Films that contain silicon: band gap, ionisation energy and electron affinity

Here we turn to 8 films that contain silicon, whose band gap, ionisation energy and electron affinity were calculated with PBEsol+D3. All calculations were made in SIESTA 5.4.2, and the table below sets out the results. The geometry of each crystal comes from an earlier relaxation with PBEsol, which is a different method from the one used here.

| crystal | crystal structure | film | band gap (eV) | ionisation energy (eV) | electron affinity (eV) |
|---|---|---|---|---|---|
| SiO2(0001) | P3_221 | 12.7 Å | 3.85 | 8.4 | 4.594 |
| SiGeO4(001) | P2_1/c | 4.7 Å | 4.22 | 8.1 | 3.880 |
| Si2GeN4(100) | P2_1/m | 13.5 Å | 1.28 | 6.9 | 5.605 |
| Si3N4(0001) | P6_3/m | 7.3 Å | 1.76 | 5.7 | 3.977 |
| Be3Si3AsP5(11-20) | – | 11 Å, As at the surface | 0.16 | 5.1 | 4.958 |
| SiC(110) | zinc blende | 9.3 Å, H-capped | 1.92 | 5.1 | 3.194 |
| Be3Si3SbP5(11-20) | – | 11 Å, Sb at the surface | 0.21 | 4.9 | 4.641 |
| MgSiN2(100) | Pna2_1 | 10.6 Å | 2.25 | 4.7 | 2.416 |

The electron affinity spans a range from 2.416 eV for MgSiN2(100) up to 5.605 eV for Si2GeN4(100). On the whole, the band gap is smaller where the electron affinity is larger. This is a tendency, not a strict law. Compare SiO2(0001) with SiC(110). The electron affinity is 4.594 eV for SiO2(0001) and 3.194 eV for SiC(110), so that of SiO2(0001) is larger. Even so, the band gap of SiO2(0001), 3.85 eV, is larger than that of SiC(110), 1.92 eV. SiO2(0001) and Be3Si3SbP5(11-20) have nearly the same electron affinity, 4.594 eV and 4.641 eV, but clearly different band gap: 3.85 eV for SiO2(0001) and 0.21 eV for Be3Si3SbP5(11-20).